## Crystals of three elements: volume per atom, density of states near the Fermi level and formation energy

In this example, 16 crystals of three elements are compared. Their volume per atom, density of states near the Fermi level and formation energy were calculated with PBE, using CP2K.

| crystal | structure | volume per atom (Å³) | DOS within 0.2 eV of the Fermi level (states/eV per atom) | formation energy (eV/atom) |
|---|---|---|---|---|
| TiTaN2 | Imm2 | 10.4 | 0.6 | -1.36 |
| NbW4C5 | P-6m2 | 10.6 | 0.3 | -0.24 |
| Ta3AlC4 | Cmmm | 10.7 | 0.3 | -0.46 |
| HfW4C5 | P-6m2 | 10.8 | 0.4 | -0.21 |
| TiGaO3 | cubic perovskite | 11.6 | 0.4 | -1.89 |
| Al2CoCu | P4mm | 13.0 | 0.4 | -0.22 |
| NiIrGe | P4/nmm | 13.6 | 1.0 | -0.08 |
| TiAlCu2 | P4mm | 14.0 | 0.6 | -0.20 |
| Nb3Al3Ru2 | Pmm2 | 15.9 | 0.6 | -0.33 |
| TaW6Mo | P2/m | 16.2 | 0.4 | -0.04 |
| ZrPdSi2 | Pmc2_1 | 16.6 | 0.5 | -0.49 |
| NiCuSn2 | P-6m2 | 18.8 | 0.4 | -0.06 |
| YCuAs2 | P4/nmm | 19.0 | 0.3 | -0.83 |
| BaRu2As2 | I4/mmm | 22.1 | 0.4 | -0.64 |
| Zr2InS3 | P-3m1 | 22.2 | 0.5 | -1.30 |
| TiMoS5 | Pm | 23.2 | 0.6 | -0.45 |

The density of states near the Fermi level does not follow the formation energy in any clear way for the crystals listed here. The highest formation energy in the table is found for TaW6Mo (-0.04 eV/atom), and the lowest formation energy for TiGaO3 (-1.89 eV/atom).